Below are the in-plane Young's modulus and mean nearest-neighbour distance of 9 single layers. Each value was computed with PET-OMAD-S in UPET 0.3.1.

| crystal | in-plane Young's modulus (N/m) | mean nearest-neighbour distance (Å) |
|---|---|---|
| Pb2SeS | 37.3 | 2.7293 |
| Si | 70.1 | 2.2393 |
| GaInSe2 | 52.9 | 2.5545 |
| GaInTe2 | 45.0 | 2.6813 |
| GaInS2 | 62.2 | 2.4318 |
| NbS2 | 71.9 | 2.4641 |
| Ga3P2N | 74.0 | 1.9810 |
| SnS | 27.9 | 2.5572 |
| Sb | 35.5 | 2.8205 |

There is a general tendency for the in-plane Young's modulus to be lower where the mean nearest-neighbour distance is larger. Compare Pb2SeS (mean nearest-neighbour distance 2.7293 Å, in-plane Young's modulus 37.3 N/m) with SnS (mean nearest-neighbour distance 2.5572 Å, in-plane Young's modulus 27.9 N/m). The mean nearest-neighbour distance is larger for Pb2SeS, but the in-plane Young's modulus is higher, contrary to the tendency. No crystal in the table exceeds the in-plane Young's modulus of Ga3P2N, which is 74.0 N/m, and none falls below that of SnS, which is 27.9 N/m.